### Band gaps of crystals that contain arsenic

We start from a table of 8 crystals that contain arsenic. The columns give the band gaps, which were obtained from PBEsol calculations run in GPAW with local orbitals. The atomic positions and cell shapes were taken from a relaxation with HSE06. The mean atomic mass listed here follows from the formula and does not depend on the calculations.

| crystal | band gap (eV) | mean atomic mass (u) |
|---|---|---|
| ZnSnAs2 (I-42d) | 0.000 | 83.48 |
| Ga4SbAs3 (Pm) | 0.000 | 78.18 |
| ZnSnAsP (I2_12_12_1) | 0.317 | 72.50 |
| ZnSnAsP (P-4) | 0.315 | 72.50 |
| LiAsSe2 (R3m) | 0.490 | 59.95 |
| BeCdSi2As4 (I-4) | 1.066 | 59.66 |
| InAsF6 (R-3) | 3.940 | 37.97 |
| Mg2AsP7 (P1) | 0.385 | 34.04 |

Here the two properties run against each other: where the band gap is larger, the mean atomic mass is usually lower. An exception appears with BeCdSi2As4 and Mg2AsP7. Although BeCdSi2As4 has the larger band gap (1.066 eV against 0.385 eV), its mean atomic mass of 59.66 u is higher than the 34.04 u of Mg2AsP7.